### Table of product of resistivity and mean free path, Drude plasma energy and density of states near the Fermi level for crystals that contain gold

The table lists the product of resistivity and mean free path, Drude plasma energy and density of states near the Fermi level of 7 crystals that contain gold, calculated with PBE in VASP 6.6.1.

| crystal | resistivity × mean free path (×10⁻¹⁶ Ω m²) | Drude plasma energy (eV) | DOS within 0.2 eV of the Fermi level (states/eV per atom) |
|---|---|---|---|
| Cd2AgAu (Heusler) | 9.819 | 8.5 | 0.26 |
| Mg2AgAu (Heusler) | 9.776 | 8.1 | 0.28 |
| Ga2Au (antifluorite) | 10.282 | 7.5 | 0.33 |
| CaInAu2 (Heusler) | 11.672 | 6.4 | 0.38 |
| AuSe2 (Pnnm) | 18.007 | 4.1 | 0.49 |
| In2Ni3Au (P-3m1) | 9.058 | 5.7 | 0.56 |
| TiAu (Pmma) | 12.664 | 3.9 | 0.87 |

TiAu has the highest density of states near the Fermi level in the table, at 0.87 states/eV per atom, while Cd2AgAu has the lowest, at 0.26 states/eV per atom. Crystals with a higher Drude plasma energy generally have a lower density of states near the Fermi level, though not without exception. Compare In2Ni3Au and AuSe2: the Drude plasma energy is higher for In2Ni3Au (5.7 eV as opposed to 4.1 eV), yet the density of states near the Fermi level of In2Ni3Au is higher, at 0.56 states/eV per atom against 0.49 states/eV per atom.